## Computed band gap, electron affinity and ionisation energy for films that contain oxygen

Calculations with HSE03 in the unnamed code gave the band gap, electron affinity and ionisation energy of 8 films that contain oxygen, which are listed in the table. Structure relaxation had been done earlier with PBEsol.

```
crystal,crystal structure,film,band gap (eV),electron affinity (eV),ionisation energy (eV)
HfO2(100),P4_2/nmc,7.1 Å,5.07,1.532,6.605
Y2Si2O7(110),C2/m,10.7 Å,5.57,1.677,7.252
Y2Hf2O7(010),C2/m,14.1 Å,4.75,1.741,6.495
AlBiO3(11-20),R-3,10.1 Å,3.57,3.012,6.583
TiO2(101),P4_2/mnm,9.9 Å,3.45,4.183,7.637
ZnCdO2(11-20),P3m1,5.1 Å,2.29,4.186,6.472
SiGeO4(010),Cmmm,15.3 Å,3.81,4.885,8.697
Li2NbBiO6(11-20),R-3,5.2 Å,2.41,5.280,7.689
```

Crystals with a larger band gap mostly had a smaller electron affinity. An exception appeared between SiGeO4(010) and TiO2(101). The band gap was 3.81 eV for SiGeO4(010) and 3.45 eV for TiO2(101), but the electron affinity was 4.885 eV and 4.183 eV, so the electron affinity of SiGeO4(010) was larger. The largest band gap in the table belonged to Y2Si2O7(110) (5.57 eV), the smallest to ZnCdO2(11-20) (2.29 eV).